**Computed mean nearest-neighbour distance, minimum direct gap, minimum optical phonon frequency and maximum zone-centre phonon frequency without LO shift for a set of crystals that contain gallium**

Each row of the table corresponds to one of 6 crystals that contain gallium and gives its mean nearest-neighbour distance, minimum direct gap, minimum optical phonon frequency and maximum zone-centre phonon frequency without LO shift. The values were calculated with PBEsol using SIESTA 5.4.2.

| crystal | structure | mean nearest-neighbour distance (Å) | minimum direct gap (eV) | min. optical phonon at Γ (cm⁻¹) | max. phonon at Γ, no LO shift (cm⁻¹) |
|---|---|---|---|---|---|
| LiGaO2 | Cmmm | 1.89 | 2.7 | 66.80 | 646 |
| NaGaSe2 | I4/mcm | 2.64 | 1.6 | 85.64 | 279 |
| GaBP2 | P-4m2 | 2.11 | 0.7 | 163.56 | 683 |
| Lu3GaO6 | Cm | 2.06 | 2.8 | 57.15 | 671 |
| GaBiO3 | P6_3/mmc | 2.03 | 1.7 | 57.50 | 687 |
| GaCu2BS4 | I-42m | 2.08 | 0.8 | 95.14 | 668 |

Across the table, crystals with a higher minimum optical phonon frequency tend to have a smaller minimum direct gap, although the trend is not strict. Set against GaBiO3, LiGaO2 breaks the pattern: with 66.80 cm⁻¹ its minimum optical phonon frequency is higher than the 57.50 cm⁻¹ of GaBiO3, but with 2.7 eV its minimum direct gap is larger than the 1.7 eV of GaBiO3. Lu3GaO6 and GaBiO3 have nearly the same minimum optical phonon frequency, 57.15 cm⁻¹ and 57.50 cm⁻¹, but clearly different minimum direct gaps, 2.8 eV and 1.7 eV.